**Table of net spin moment per atom and degree of spin polarisation near the Fermi level for crystals that contain carbon**

Listed here are 9 crystals that contain carbon together with their net spin moment per atom and degree of spin polarisation near the Fermi level. All values were obtained from PBE calculations carried out in Quantum ESPRESSO 7.5. The crystal structures were relaxed beforehand with PBEsol.

```
crystal             net moment per atom (μB)  degree of spin polarisation (%)
Ca3TiAs2C (P-6m2)                      0.164                              5.1
TiWCN (P3m1)                           0.202                             12.5
FeSe3C (R-3c)                          0.313                              9.2
Ti4Cr2CN (P-3m1)                       0.495                              4.9
Zn2Fe3Co3C2 (P4mm)                     0.524                             70.3
AlFe3C (Pm-3m)                         0.596                             57.5
TaMnC (I-4m2)                          0.685                             35.1
FeCO3 (R-3c)                           0.800                            100.0
Cr4CN3 (Pm-3m)                         1.003                             55.6
```

At 1.003 μB, Cr4CN3 has the largest net spin moment per atom in the table, and Ca3TiAs2C, at 0.164 μB, has the smallest. A larger net spin moment per atom tends to go with a higher degree of spin polarisation near the Fermi level, although the relation is not strict.

Compared with TiWCN, Ti4Cr2CN has a larger net spin moment per atom (0.495 μB versus 0.202 μB) but a lower degree of spin polarisation near the Fermi level (4.9 % versus 12.5 %), contrary to the general pattern. A mean net spin moment per atom of 0.287 μB is found for the 3 crystals that contain titanium, against 0.653 μB for all others in the table.